### Maximum shift of a host atom and outward shift of the neighbours for a set of point defects in crystals that contain phosphorus

The following table collects the calculated maximum shift of a host atom and outward shift of the neighbours of 10 point defects in crystals that contain phosphorus. The calculations were carried out in the unnamed code at the PBEsol level.

| crystal | crystal structure | defect | max. shift of a host atom (Å) | mean outward shift of neighbours (Å) |
|---|---|---|---|---|
| Ga4As3P | Amm2 | P-on-Ga antisite (next to 4 As), −1.5% biaxial strain in the (001) plane, cell of 48 atoms | 0.04 | -0.016 |
| In6As5P | P3m1 | As vacancy (site 2 of 5), cell of 35 atoms | 0.46 | -0.325 |
| Mg2VGaP4 | I-4 | Ga-on-V antisite, cell of 32 atoms | 0.17 | 0.092 |
| AlIn5Sb2P4 | P3m1 | Al-on-Sb antisite (site 2 of 2), cell of 36 atoms | 0.23 | -0.159 |
| TaNbP2 | Pc | P vacancy (site 1 of 2), cell of 31 atoms | 0.05 | 0.007 |
| Al2Ga4AsP5 | Pmm2 | P vacancy (site 1 of 5), cell of 47 atoms | 0.26 | -0.213 |
| GaInAsP | Pmm2 | P vacancy (next to 4 Ga), cell of 23 atoms | 0.97 | -0.088 |
| Al2In2P3N | P3m1 | N vacancy, cell of 31 atoms | 0.56 | -0.044 |
| In5Sb2AsP2 | R3m | In vacancy (next to 1 As and 3 Sb), cell of 29 atoms | 0.62 | -0.565 |
| Ca3Zn2Cu2P4 | P-3m1 | P vacancy (3-fold site), cell of 32 atoms | 0.04 | 0.021 |

- Crystals with a larger maximum shift of a host atom tend to have a smaller outward shift of the neighbours.
- An exception is the P vacancy in GaInAsP compared with the As vacancy in In6As5P. Although the P vacancy in GaInAsP has the larger maximum shift of a host atom, 0.97 Å against 0.46 Å, its outward shift of the neighbours of -0.088 Å is larger than the -0.325 Å of the As vacancy in In6As5P.
- Another case of this kind concerns the Ga-on-V antisite in Mg2VGaP4 and the P-on-Ga antisite in Ga4As3P. Although the maximum shift of a host atom of the Ga-on-V antisite in Mg2VGaP4 (0.17 Å) is larger than that of the P-on-Ga antisite in Ga4As3P (0.04 Å), the outward shift of the neighbours of the Ga-on-V antisite in Mg2VGaP4, 0.092 Å, is larger than the -0.016 Å found for the P-on-Ga antisite in Ga4As3P.